Calculated densities of crystals that contain potassium

For 14 crystals that contain potassium, the densities were calculated with LDA using Quantum ESPRESSO, and the values are given below. The values of mean atomic mass were obtained from the formula, not from the calculations.

```
crystal        structure  mean atomic mass (u)  density (g/cm³)
KLaSn2O6          P4/mmm                 51.14            6.523
KLaZr2O6           I-42m                 45.64            5.685
KLaTe2              R-3m                108.30            5.002
KNbCuN2            P-4m2                 44.71            4.621
K2SnBiAsS6            P3                 61.20            4.044
K2Zn3TeN2         P6/mmm                 53.74            3.766
KMgSb             P4/nmm                 61.72            3.483
KVSO6         P2_12_12_1                 24.23            3.121
K4CdP2              R-3m                 47.25            2.397
KLi2BN2           I4/mmm                 15.30            2.327
K3NaS2             Fd-3m                 34.07            2.032
K2S         antifluorite                 36.75            1.990
KLiS        half-Heusler                 26.03            1.785
KNaH2             P4/mmm                 16.03            1.559
```

The highest density in the table is found for KLaSn2O6 (6.523 g/cm³), the lowest for KNaH2 (1.559 g/cm³). Crystals with a higher mean atomic mass tend to have a higher density as well.

An exception is found in KMgSb and KLaZr2O6: the mean atomic mass of KMgSb is higher (61.72 u against 45.64 u), yet its density is lower (3.483 g/cm³ against 5.685 g/cm³). KMgSb is the less dense of the two, although its atoms are heavier. This is explained by the room they take up: the volume per atom is 29.43 Å³ for KMgSb, against 13.33 Å³ for KLaZr2O6. Since density is the mean atomic mass divided by the volume per atom, the larger volume outweighs the higher mass. K2S and KVSO6 also depart from the tendency. Although a higher mean atomic mass is obtained for K2S (36.75 u, compared with 24.23 u for KVSO6), its density of 1.990 g/cm³ is lower than the 3.121 g/cm³ found for KVSO6. The lower density of K2S compared with KVSO6 is accounted for by its volume per atom of 30.66 Å³, against 12.89 Å³. As density is mean atomic mass over volume per atom, this difference in volume more than offsets the heavier atoms of K2S. Averaged over the 3 crystals that contain lanthanum, the density is 5.737 g/cm³, while the remaining crystals average 2.830 g/cm³. Slightly smaller volumes than measured, and hence slightly too high densities, are usually obtained with LDA.